# Calculated minimum direct gaps of crystals with the zinc-blende structure

We calculated the minimum direct gaps for 8 crystals with the zinc-blende structure and collected the results in the table below. The method was mBJ, and the program was VASP 6.6.1. As a first step, done beforehand, the crystal structures had been relaxed with PBE. The mean atomic mass in the table was not a result of the calculations. It followed directly from the chemical formula.

| crystal | mean atomic mass (u) | minimum direct gap (eV) |
|---|---|---|
| TiC | 29.9 | 1.131 |
| CdTe | 120.0 | 1.673 |
| PbTe | 167.4 | 1.691 |
| AlSb | 74.4 | 1.959 |
| AlAs | 51.0 | 2.660 |
| AlP | 29.0 | 4.047 |
| AlN | 20.5 | 5.116 |
| SiC | 20.0 | 5.507 |

The minimum direct gap and the mean atomic mass tended to move in opposite directions. Crystals whose minimum direct gap was larger mostly had a mean atomic mass that was lower. The trend breaks for PbTe and TiC. Although the minimum direct gap of PbTe is larger (1.691 eV, compared with 1.131 eV for TiC), the mean atomic mass of PbTe is higher (167.4 u, compared with 29.9 u). Looking down the minimum direct gap column, we found the largest value for SiC (5.507 eV) and the smallest for TiC (1.131 eV). For the series AlN 5.116 eV, AlP 4.047 eV, AlAs 2.660 eV, AlSb 1.959 eV, we replaced one element by the next one down its group. The minimum direct gap went down at every step.